Calculations with PBE in VASP give the change in volume per atom and distance to the site's neighbours of the 6 point defects in crystals that contain cadmium listed in the table below.

| crystal | crystal structure | defect | change in volume (%) | mean distance to neighbours (Å) |
|---|---|---|---|---|
| HgCdTe2 | P-4m2 | 12.5% Al | −0.357 | 2.692 |
| MgZn2CdO4 | Amm2 | 25% Fe | 0.178 | 1.989 |
| Ga2CdSe4 | C2 | 25% Si, +1.5% biaxial strain in the (110) plane | 0.508 | 2.383 |
| Zn4CdTeS4 | R3m | 8.33% Ga | 1.699 | 2.463 |
| Cd4Hg2Se5S | P3m1 | I-doped, cell of 36 atoms | 2.482 | 3.090 |
| CdSe | wurtzite | 25% I | 10.885 | 3.123 |

The change in volume per atom tends to follow the distance to the site's neighbours. Crystals whose distance to the site's neighbours is larger mostly show a larger change in volume per atom, though not in every case. One departure from the rule is found in HgCdTe2 with 12.5% Al, whose distance to the site's neighbours of 2.692 Å is larger than the 2.383 Å of Ga2CdSe4 with 25% Si, while its change in volume per atom of −0.357 % is smaller than the 0.508 % of Ga2CdSe4 with 25% Si. The 3 crystals that contain selenium have a mean change in volume per atom of 4.625 %, the others one of 0.507 %.